### Crystals of three elements compared by net spin moment per atom, degree of spin polarisation near the Fermi level and Fermi velocity

Each row of the table is one of 8 crystals of three elements, and the columns give the net spin moment per atom, degree of spin polarisation near the Fermi level and Fermi velocity. These values were obtained by calculation with PBE in VASP. The structures used here were relaxed beforehand with PBEsol, another method.

```
crystal  structure  net moment per atom (μB)  degree of spin polarisation (%)  mean Fermi velocity (×10⁵ m/s)
MnZnTe2      P-3m1                       1.1                                0                            4.07
Li2TiAu     P4/mmm                       0.4                                4                            3.00
ZnCoTe2        R3m                       0.4                                6                            3.64
ZnCo2Sn     P4/mmm                       0.1                               18                            2.96
CdCoTe2        R3m                       0.5                               18                            3.17
CrNiSe2      P-3m1                       0.6                               53                            3.34
FeCoNi        Imm2                       1.6                               69                            2.48
Fe2CoNi     P4/mmm                       1.9                               77                            2.26
```

- The highest Fermi velocity belongs to MnZnTe2 (4.07 ×10⁵ m/s), the lowest to Fe2CoNi (2.26 ×10⁵ m/s).
- Sort the rows by degree of spin polarisation near the Fermi level and the Fermi velocity mostly drops as you go, so a higher degree of spin polarisation near the Fermi level usually means a lower Fermi velocity.
- Not every pair follows this rule. CrNiSe2 has a higher degree of spin polarisation near the Fermi level than Li2TiAu (53 % against 4 %), yet its Fermi velocity is higher: 3.34 ×10⁵ m/s against 3.00 ×10⁵ m/s.
- Averaged over the 3 crystals that contain tellurium, the Fermi velocity is 3.63 ×10⁵ m/s, compared with 2.81 ×10⁵ m/s for the remaining crystals.